Formation energy and mean nearest-neighbour distance in a set of crystals of two elements

For 10 crystals of two elements, I computed the formation energy and mean nearest-neighbour distance with VASP at the r2SCAN level, and the results are collected in the following table.

| crystal | structure | formation energy (eV/atom) | mean nearest-neighbour distance (Å) |
|---|---|---|---|
| AuO | P2_1/c | −0.14 | 2.018 |
| ZnP4 | P4_12_12 | −0.15 | 2.244 |
| Ge11C | Cm | 0.20 | 2.301 |
| Be2Pd3 | I4/mmm | −0.56 | 2.388 |
| MoSi | Cmmm | 0.01 | 2.525 |
| NbAs2 | Pa-3 | 0.08 | 2.570 |
| HfFe2 | cubic Laves | −0.26 | 2.623 |
| LiBr | rock salt | −1.85 | 2.723 |
| Ru3Sb | Cu3Au type | 0.31 | 2.774 |
| In4Au | I4_1/a | −0.15 | 2.871 |

In4Au has the largest mean nearest-neighbour distance in the table, at 2.871 Å, while AuO has the smallest, at 2.018 Å. In this table, the formation energy and the mean nearest-neighbour distance show no clear relation to each other.